## Crystals of four elements, calculated volume per atom and formation energy

The 10 crystals of four elements in the table come with their volume per atom and formation energy. These are MACE-MPA-0+D3(BJ) results from MACE. The mean atomic mass follows directly from each formula.

```
crystal,structure,mean atomic mass (u),volume per atom (Å³),formation energy (eV/atom)
SrMgFeH6,F-43m,19,8.9,-0.4694
YScAl2N4,I-4m2,30,10.8,-1.4627
YScAlN3,P3m1,34,11.2,-1.6545
MgTaNbO6,P4_2nm,44,11.6,-2.9424
Sc2CdSnO6,P-6m2,42,13.3,-2.3958
Mg2ZnCdO4,Amm2,36,13.6,-2.0468
BaSrZr2O6,Pmm2,50,14.9,-3.4511
KNaLi2Te2,Pccm,55,25.7,-1.0658
In6SbAsP4,Cm,84,27.5,-0.1506
SiGe2Pb3Cl18,R32,60,31.4,-1.1451
```

SiGe2Pb3Cl18 has the largest volume per atom here (31.4 Å³). SrMgFeH6 has the smallest (8.9 Å³). Crystals with a higher mean atomic mass mostly have a larger volume per atom as well. The tendency does not hold for MgTaNbO6 compared with Mg2ZnCdO4. MgTaNbO6 has the higher mean atomic mass, 44 u against 36 u. Its volume per atom of 11.6 Å³ is still smaller than the 13.6 Å³ of Mg2ZnCdO4. Averaged over the 3 crystals that contain magnesium, the volume per atom is 11.4 Å³. For the rest it is 19.3 Å³.